## Mean nearest-neighbour distance and minimum direct gap across crystals of three elements

We calculated the mean nearest-neighbour distance and minimum direct gap of 7 crystals of three elements with r2SCAN+rVV10, using VASP 6.6.1, and collect the values below. Unlike the other columns, the mean atomic mass comes from the formula and not from the calculations.

| crystal | structure | mean nearest-neighbour distance (Å) | mean atomic mass (u) | minimum direct gap (eV) |
|---|---|---|---|---|
| MnPS3 | C2/m | 2.14 | 36 | 2.0 |
| LaAlO3 | P3m1 | 2.03 | 43 | 3.3 |
| SnHCl2 | P2_1/c | 2.02 | 48 | 3.7 |
| HgAs2O6 | P-31m | 1.90 | 50 | 2.2 |
| MoTeS | P6_3mc | 2.52 | 85 | 1.5 |
| Ga2TeSe | P-3m1 | 2.50 | 87 | 0.9 |
| Pb2SeS | P4/mmm | 3.02 | 131 | 0.4 |

- Of all entries, SnHCl2 has the largest minimum direct gap, 3.7 eV, and Pb2SeS the smallest, 0.4 eV.
- Crystals with a larger minimum direct gap mostly have a smaller mean nearest-neighbour distance.
- An exception appears between LaAlO3 (minimum direct gap 3.3 eV, mean nearest-neighbour distance 2.03 Å) and HgAs2O6 (minimum direct gap 2.2 eV, mean nearest-neighbour distance 1.90 Å). The minimum direct gap is larger for LaAlO3, but its mean nearest-neighbour distance is larger.
- The 3 crystals that contain sulfur have a mean minimum direct gap of 1.3 eV, the others one of 2.5 eV.